**Computed density, formation energy and mean nearest-neighbour distance across crystals that contain magnesium**

The following table gathers 14 crystals that contain magnesium, together with their density, formation energy and mean nearest-neighbour distance as calculated at the BLYP level in SIESTA 5.4.2.

\begin{tabular}{lrrr}
\hline
crystal & density (g/cm³) & formation energy (eV/atom) & mean nearest-neighbour distance (Å) \\
\hline
YMg2 (P6/mmm) & 2.8 & -0.0922 & 3.15 \\
LiMg (CsCl type) & 1.3 & -0.0876 & 2.98 \\
Ca3MgO (Pm-3m) & 2.1 & -1.2899 & 2.71 \\
CaMgCdS3 (P-62m) & 3.1 & -1.4030 & 2.64 \\
Ca2Mg2CdCuS6 (P31m) & 2.9 & -1.3002 & 2.54 \\
CaMgCuS3 (P-62m) & 2.8 & -1.1974 & 2.46 \\
Mg2CdO3 (Immm) & 5.0 & -2.3956 & 2.16 \\
Mg2ZnO3 (Immm) & 4.4 & -2.5874 & 2.15 \\
MgZnIn4O8 (F-43m) & 5.8 & -1.7571 & 2.13 \\
MgZn2O3 (P6\_3mc) & 4.4 & -2.0798 & 2.02 \\
MgZn2O3 (P3m1) & 4.4 & -2.0772 & 2.02 \\
MgTi2O5 (Cmc2\_1) & 3.4 & -3.2288 & 1.94 \\
Mg3ZnSi4N8 (P1) & 3.4 & -1.2342 & 1.85 \\
MgZn3Si4N8 (P1) & 4.2 & -1.0192 & 1.85 \\
\hline
\end{tabular}

On the whole, the formation energy falls as the density rises: where the density is higher, the formation energy is usually lower. Not every pair follows the trend. Compare MgZnIn4O8 and MgTi2O5: the density is 5.8 g/cm³ for MgZnIn4O8 and 3.4 g/cm³ for MgTi2O5, while the formation energy is −1.7571 eV/atom and −3.2288 eV/atom, so here the formation energy is higher for the crystal whose density is higher.

Keep in mind that BLYP usually gives slightly larger volumes than measured, and therefore slightly too low densities.